This page collects calculated values of distance to the site's neighbours and substitution energy for 13 point defects in crystals that contain gallium. All calculations were carried out in UPET with PET-OMAD-S.

| crystal | crystal structure | defect | mean distance to neighbours (Å) | substitution energy (eV) |
|---|---|---|---|---|
| GaInAsP | R3m | Al-doped, cell of 28 atoms | 2.449 | -0.34 |
| Ga3AlAs4 | P-43m | Sn-doped, cell of 32 atoms | 2.611 | 0.68 |
| HfTiGa2As2 | C2 | Nb-doped, cell of 36 atoms | 2.836 | 0.18 |
| AlGa3AsP3 | Amm2 | In-doped, cell of 32 atoms | 2.530 | 0.84 |
| GaCuSe2 | P-4m2 | Zn-doped, cell of 32 atoms | 2.442 | -0.04 |
| KGa3 | F222 | Ge-doped, cell of 24 atoms | 2.706 | 0.28 |
| LiGaAg2 | Heusler | Si-doped, cell of 32 atoms | 2.660 | 0.34 |
| Ba7Ga4As9 | Pmmn | Si-doped, cell of 40 atoms | 2.417 | 1.76 |
| Ga2InN3 | I-4m2 | Ge-doped, +2% biaxial strain in the (001) plane, cell of 30 atoms | 1.909 | 0.55 |
| AlGa3P4 | Amm2 | S-doped, cell of 32 atoms | 2.443 | -0.44 |
| Ga3Sb2As | P3m1 | Cd-doped, cell of 24 atoms | 2.684 | 0.81 |
| Ga3InSb4 | R3m | Hg-doped, cell of 32 atoms | 2.744 | 0.71 |
| Al2GaP3 | Imm2 | Si-doped, cell of 30 atoms | 2.386 | 2.01 |

Comparing the substitution energy with the distance to the site's neighbours across the table reveals no consistent pattern.

All defects considered here are neutral. Their energies are given for atoms exchanged with the pure elements.